For 8 point defects in crystals that contain magnesium, we calculated gap between filled and empty levels and maximum atomic spin moment with PBE, using GPAW 26.7.0. The results are given in the following table.

\begin{tabular}{lrrrr}
\hline
crystal & crystal structure & defect & gap between filled and empty levels (eV) & max. spin moment of an atom (μB) \\
\hline
Mg2SiGeO6 & R3 & In-doped, cell of 40 atoms & 0.00 & 0.055 \\
Mg2SiSnN4 & I-4 & Mg-on-Si antisite, cell of 40 atoms & 0.00 & 0.110 \\
Sr2MgB2O6 & C2/m & 25\% Ge & 0.36 & 0.173 \\
MgTe & zinc blende & Bi-doped, cell of 32 atoms & 0.00 & 0.189 \\
MgZnO2 & P3m1 & 5.56\% N, +0.8\% biaxial strain in the (0001) plane & 0.24 & 0.210 \\
Mg2Zn5O7 & R3m & Zn vacancy (site 3 of 5), cell of 41 atoms & 0.00 & 0.241 \\
MgO2 & Pa-3 & 12.5\% Cl & 0.90 & 0.366 \\
MgSiO3 & C2/m & Cu-doped, cell of 30 atoms & 1.03 & 0.600 \\
\hline
\end{tabular}

There is a general tendency for the gap between filled and empty levels to be larger in crystals whose maximum atomic spin moment is larger. Not every pair follows the rule. For the Zn vacancy in Mg2Zn5O7 the maximum atomic spin moment is 0.241 μB and for Sr2MgB2O6 with 25% Ge it is 0.173 μB, yet the gap between filled and empty levels of the Zn vacancy in Mg2Zn5O7 (0.00 eV) is smaller than that of Sr2MgB2O6 with 25% Ge (0.36 eV).